The following table summarises formation energy, density, minimum direct gap and volume per atom for 8 crystals of space group Fm-3m. The values were computed in GPAW at the PBE level.

```
crystal    formation energy (eV/atom)  density (g/cm³)  minimum direct gap (eV)  volume per atom (Å³)
Na2TaNbO6                       -2.56             5.50                     1.92                 12.56
SrSn2PbO6                       -1.75             7.52                     1.15                 13.87
Cs2TaNbO6                       -2.30             7.42                     1.60                 14.22
SrPb2TeO6                       -1.42             7.65                     2.12                 15.75
LaCl3                           -2.09             4.49                     2.41                 22.69
K2SeBr6                         -1.00             3.48                     1.96                 33.77
Tl3PBr6                         -0.65             5.18                     0.62                 36.00
Cs2LiLaI6                       -1.63             4.16                     3.01                 46.84
```

The largest volume per atom in the table is found for Cs2LiLaI6 (46.84 Å³), the smallest for Na2TaNbO6 (12.56 Å³). The volume per atom and the formation energy tend to rise together, with a larger volume per atom usually accompanied by a higher formation energy. The tendency does not hold for Cs2LiLaI6 compared with K2SeBr6. With volume per atom values of 46.84 Å³ and 33.77 Å³, their formation energies are -1.63 eV/atom and -1.00 eV/atom, so the formation energy of Cs2LiLaI6 is lower. Averaged over the 4 crystals that contain oxygen, the volume per atom is 14.10 Å³. For the remaining crystals the average is 34.83 Å³.